## Ionisation energy, electron affinity and minimum direct gap of films that contain germanium

Below you'll find 14 films that contain germanium with their ionisation energy, electron affinity and minimum direct gap. These are calculated values. The method was AM05, run in SIESTA 5.4.2. Before these calculations, the structures were relaxed with PBEsol.

| crystal | crystal structure | film | ionisation energy (eV) | electron affinity (eV) | minimum direct gap (eV) |
|---|---|---|---|---|---|
| SiGeSn2(11-20) | R3m | 4.2 Å, H-capped | 4.839 | 3.03 | 1.96 |
| Si3Ge2(001) | C2/m | 16.0 Å, H-capped | 4.566 | 3.60 | 1.03 |
| InAgGe2O6(11-20) | R-3 | 10.4 Å | 6.778 | 5.51 | 1.32 |
| SnGeSiC(11-20) | P3m1 | 7.4 Å | 4.448 | 4.12 | 0.33 |
| ZrGeSeO3(001) | – | 10 Å, Se at the surface | 4.719 | 4.42 | 0.76 |
| Zn2GeSn2O8(100) | C2/m | 5.2 Å | 6.857 | 4.62 | 2.48 |
| GeSn4Te4Se(11-20) | R3m | 6.5 Å | 4.418 | 4.04 | 0.53 |
| Ge3TeSeS(11-20) | P3m1 | 9.9 Å | 4.653 | 4.03 | 0.76 |
| MgGeN2(100) | Pna2_1 | 5.5 Å | 4.711 | 3.10 | 1.71 |
| Si3Ge2C(11-20) | P3m1 | 3.6 Å | 4.779 | 4.25 | 0.71 |
| GeO2(110) | rutile | 6.3 Å | 7.882 | 6.09 | 1.79 |
| Ge2SnSe3(11-20) | P3m1 | 8.0 Å | 4.705 | 3.93 | 0.87 |
| SiGe(001) | C2/c | 11.1 Å, H-capped | 4.710 | 3.53 | 1.18 |
| Ge2PNO(010) | Cc | 9.3 Å | 5.524 | 4.23 | 1.31 |

- For minimum direct gap, Zn2GeSn2O8(100) is at the top with 2.48 eV. SnGeSiC(11-20) is at the bottom with 0.33 eV.
- Crystals with a higher ionisation energy mostly have a larger minimum direct gap as well. It is a tendency, not a strict rule.
- Si3Ge2C(11-20) and Si3Ge2(001) go against this. Si3Ge2C(11-20) has the higher ionisation energy, 4.779 eV against 4.566 eV. Yet its minimum direct gap is smaller, 0.71 eV against 1.03 eV.
- Similar ionisation energy doesn't mean similar minimum direct gap here. Ge3TeSeS(11-20) and MgGeN2(100) have 4.653 eV and 4.711 eV for the first, and 0.76 eV and 1.71 eV for the second.
- The 4 crystals that contain selenium have a mean minimum direct gap of 0.73 eV. The others average 1.38 eV.